Calculated Debye temperature, elastic constant C12 and mean nearest-neighbour distance for crystals of three elements

The table lists Debye temperature, elastic constant C12 and mean nearest-neighbour distance for 15 crystals of three elements, all calculated at the PBE level with GPAW 26.7.0.

```
crystal               elastic Debye temperature (K)  C12 (GPa)  mean nearest-neighbour distance (Å)
BaAgBi (P6_3/mmc)                               174      29.06                                3.176
YPdBi (half-Heusler)                            233      55.40                                2.910
Cd2HgTe3 (P3m1)                                 140      28.58                                2.860
Cd2TeSe (P3m1)                                  166      32.22                                2.725
Cs2MoCl6 (Fm-3m)                                115       7.73                                2.697
WSiAs (P4/nmm)                                  374     148.63                                2.580
AlIn2As3 (P3m1)                                 266      35.68                                2.571
NbAlFe2 (Heusler)                               585     126.92                                2.563
CoRuSi2 (P4/mmm)                                468     188.09                                2.462
AlInS3 (R3c)                                    373      66.90                                2.445
Al3As2P (P3m1)                                  423      45.18                                2.433
Zn2SeS (P-4m2)                                  304      28.14                                2.399
LiAl5S8 (F-43m)                                 481      62.14                                2.338
HfTaC2 (P4/mmm)                                 571     181.61                                2.272
ZrVC2 (P4/mmm)                                  777     151.63                                2.209
```

The elastic constant C12 ranges from 7.73 GPa for Cs2MoCl6 to 188.09 GPa for CoRuSi2. Broadly, where the elastic constant C12 is higher, the Debye temperature is higher too. Not every pair fits. Cd2TeSe has 32.22 GPa for the elastic constant C12 and Zn2SeS has 28.14 GPa, but the Debye temperature of Cd2TeSe (166 K) is lower than that of Zn2SeS (304 K).